This table contains net spin moments per atom of 12 crystals that contain oxygen, computed at the r2SCAN level with the unnamed plane-wave code. Unlike the other columns, the mean atomic mass follows from the formula alone.

| crystal | structure | net moment per atom (μB) | mean atomic mass (u) |
|---|---|---|---|
| LiCrO2 | C2/m | 0.000 | 22.73 |
| VO2 | C2/m | 0.333 | 27.65 |
| Ca2Mn2O5 | Pbam | 0.889 | 30.00 |
| V2CoO4 | spinel | 1.000 | 32.12 |
| Mn3O4 | I4_1/amd | 1.857 | 32.69 |
| Ba2Al3FeO8 | P3 | 0.357 | 38.53 |
| Zn5CoO6 | Cm | 0.251 | 40.15 |
| TaNb2VO8 | Cmm2 | 0.333 | 45.47 |
| SrHfTi2O6 | R32 | 0.193 | 45.78 |
| Ba2NbFeO6 | Fm-3m | 0.500 | 51.94 |
| GdNbO4 | I4_1/a | 1.167 | 52.36 |
| Ba2TlRuO6 | Fm-3m | 0.300 | 67.61 |

The net spin moment per atom is largest for Mn3O4 and smallest for LiCrO2, with values of 1.857 μB and 0.000 μB respectively. No consistent tendency links the mean atomic mass to the net spin moment per atom among the listed crystals.